## Change in volume per atom, density of states near the Fermi level and distance to the site's neighbours calculated for tantalum-doped crystals

Calculations with PBEsol in the unnamed code give the change in volume per atom, density of states near the Fermi level and distance to the site's neighbours of the 12 tantalum-doped crystals listed in the table below.

```
crystal   crystal structure                      defect  change in volume (%)  DOS within 0.4 eV of the Fermi level (states/eV per atom)  mean distance to neighbours (Å)
YB6                   Pm-3m  Ta-doped, cell of 28 atoms                -0.025                                                      0.176                            3.041
HfCu2P2               P-3m1  Ta-doped, cell of 30 atoms                -0.856                                                      0.222                            2.597
ZrHfN2                P-6m2  Ta-doped, cell of 36 atoms                -0.736                                                      0.253                            2.215
TiSi2                  Cmcm  Ta-doped, cell of 30 atoms                 0.471                                                      0.306                            2.675
ZrN               rock salt  Ta-doped, cell of 54 atoms                -0.493                                                      0.320                            2.229
Zr4HfN4                I4/m  Ta-doped, cell of 36 atoms                -0.699                                                      0.385                            2.207
MoP                 WC type  Ta-doped, cell of 36 atoms                 0.520                                                      0.412                            2.466
TiAl3                I4/mmm  Ta-doped, cell of 36 atoms                 0.012                                                      0.419                            2.820
VMoN2                 P-6m2  Ta-doped, cell of 36 atoms                 1.469                                                      0.446                            2.123
W                       bcc  Ta-doped, cell of 32 atoms                 0.311                                                      0.506                            2.751
Ti3PtSi4                 Pm  Ta-doped, cell of 32 atoms                 0.317                                                      0.614                            2.642
Ni                      fcc  Ta-doped, cell of 27 atoms                 2.278                                                      1.452                            2.491
```

On the whole, the density of states near the Fermi level is higher where the change in volume per atom is larger. This is a tendency, not a strict law. One departure from the rule is found in Ta-doped TiSi2, whose change in volume per atom of 0.471 % is larger than the 0.012 % of Ta-doped TiAl3, while its density of states near the Fermi level of 0.306 states/eV per atom is lower than the 0.419 states/eV per atom of Ta-doped TiAl3. Averaged over the 3 crystals that contain hafnium, the change in volume per atom comes to -0.764 %, compared with 0.540 % for the rest.